## Crystals of space group R3m: minimum direct gap, volume per atom and effective hole mass

The table below lists the minimum direct gap, volume per atom and effective hole mass of 11 crystals of space group R3m, as calculated with PBEsol in VASP. Unlike the other columns, the mean atomic mass was not calculated but derived from the formula.

| crystal | minimum direct gap (eV) | mean atomic mass (u) | volume per atom (Å³) | hole mass (mₑ) |
|---|---|---|---|---|
| YAsO3 | 4.4 | 42.4 | 17.15 | 2.258 |
| Zn5TeSe2S2 | 0.3 | 67.7 | 22.17 | 0.251 |
| CdSnTe2 | 1.1 | 121.6 | 38.83 | 0.358 |
| Al2Ga3P5 | 1.8 | 41.8 | 20.24 | 0.260 |
| CaHf2PbO6 | 3.9 | 70.0 | 13.86 | 1.570 |
| Al3B2As3P2 | 0.4 | 38.9 | 18.13 | 0.285 |
| ZnPbS2 | 1.6 | 84.2 | 25.54 | 0.588 |
| Al5In2P7 | 1.8 | 41.5 | 21.79 | 0.352 |
| ZnCd4Se2S3 | 0.5 | 76.9 | 24.98 | 0.238 |
| AlGa6As3P4 | 1.0 | 56.7 | 21.22 | 0.182 |
| Mg2Zn3Se2S3 | 1.8 | 49.9 | 21.80 | 0.400 |

YAsO3 is found to have the largest minimum direct gap in the table (4.4 eV), while Zn5TeSe2S2 has the smallest (0.3 eV). Crystals with a larger effective hole mass mostly have a larger minimum direct gap as well. CdSnTe2 and Al2Ga3P5 run against this tendency. Although CdSnTe2 has the larger effective hole mass (0.358 mₑ, compared with 0.260 mₑ for Al2Ga3P5), its minimum direct gap of 1.1 eV is smaller than the 1.8 eV of Al2Ga3P5. The calculations do not establish that every crystal listed can be made. Some are hypothetical and exist only on paper.